This brief collects calculated values of band gap, mean nearest-neighbour distance and effective hole mass for 6 single layers. All calculations were done with PBEsol in GPAW.

```
crystal        band gap (eV)  mean nearest-neighbour distance (Å)  hole mass (mₑ)
SrIBr                  4.426                               3.1178             0.9
WMo3Se2S6              1.670                               2.4118             0.6
W3TeSe5                1.585                               2.5422             0.5
W3MoO8                 1.282                               2.0269             0.7
Al8Te4SeS3             1.038                               2.4966             0.2
AlGaTl2Te2Se2          0.789                               2.5510             0.2
```

As a rule, the band gap is larger where the effective hole mass is larger, though the trend is not strict. Compare W3MoO8 with WMo3Se2S6: the effective hole mass is 0.7 mₑ for W3MoO8 and 0.6 mₑ for WMo3Se2S6, so W3MoO8 has the larger effective hole mass. Its band gap, however, is smaller, 1.282 eV against 1.670 eV. Of the crystals listed, 3 contain tellurium. Their mean band gap is 1.137 eV, compared with 2.459 eV for the others.